Elastic constant C33, elastic constant C13 and mean nearest-neighbour distance in crystals that contain sulfur

Here we compare elastic constant C33, elastic constant C13 and mean nearest-neighbour distance for 12 crystals that contain sulfur. The values come from calculations with MACE-MPA-0+D3(BJ), run in MACE. The calculations do not give the mean atomic mass. It follows directly from the formula.

```
crystal         structure  C33 (GPa)  C13 (GPa)  mean atomic mass (u)  mean nearest-neighbour distance (Å)
GeS2             P4_2/nmc       9.53        3.3                  45.6                                2.251
HfSeS                P3m1      39.84        7.5                  96.5                                2.574
SiSeS                P3m1      49.56        9.5                  46.4                                2.357
Zr2TiSe3S3           P3m1      50.29       12.4                  62.6                                2.555
Zr3Hf4TiS16         P-3m1      44.88       13.5                  64.5                                2.513
Al4In4Te2Se3S3       P3m1      46.64       13.8                  72.2                                2.558
WSeS                P-3m1      79.38       14.9                  98.3                                2.452
WSeS               P6_3mc      60.53       17.7                  98.3                                2.453
Cs2ZnS2O6            R-3m      48.10       24.9                  44.7                                1.897
ZnHg2Te2S            P3m1      78.35       27.8                 125.6                                2.655
Yb2SO              P4/mmm     231.32       39.5                  98.5                                2.572
NbCuS3                R3c     111.60       57.3                  50.5                                2.296
```

NbCuS3 has the highest elastic constant C13 in the table, at 57.3 GPa. GeS2 has the lowest elastic constant C13, at 3.3 GPa. In most cases, the elastic constant C33 is higher when the elastic constant C13 is higher. This is a tendency, not a law. One exception is Zr3Hf4TiS16 compared with SiSeS. The elastic constant C13 of Zr3Hf4TiS16 is higher (13.5 GPa against 9.5 GPa). Its elastic constant C33, 44.88 GPa, is still lower than the 49.56 GPa of SiSeS. Of the crystals listed, 6 contain selenium. On average their elastic constant C13 is 12.6 GPa, against 27.7 GPa for the rest.

These results say nothing about whether the crystals can all be made. Some are known only on paper.